Effective electron mass and band gap for crystals that contain oxygen

Calculations with LDA in VASP supplied the effective electron mass and band gap shown here for 6 crystals that contain oxygen. All crystal structures had been relaxed with PBE before these calculations. Mean atomic mass is not a calculated result but follows from the chemical formula.

| crystal | electron mass (mₑ) | band gap (eV) | mean atomic mass (u) |
|---|---|---|---|
| In2SiO5 (Pnma) | 0.297 | 1.96 | 42.21 |
| Sr2ZrPbO6 (P4mm) | 0.234 | 0.67 | 56.97 |
| Li2HgSi2O6 (R-3) | 0.416 | 1.47 | 33.33 |
| TiO2 (Pnma) | 2.427 | 2.83 | 26.62 |
| SiGeSnO6 (P2) | 0.474 | 2.61 | 35.05 |
| Na2SO (P31m) | 0.457 | 0.85 | 23.51 |

- Among all entries, TiO2 shows the largest band gap (2.83 eV) and Sr2ZrPbO6 the smallest (0.67 eV).
- Sorting by effective electron mass shows a tendency: the larger the effective electron mass, the larger the band gap, with some departures.
- Consider Na2SO and In2SiO5. Although the effective electron mass of Na2SO is larger (0.457 mₑ against 0.297 mₑ), its band gap is smaller: 0.85 eV against 1.96 eV.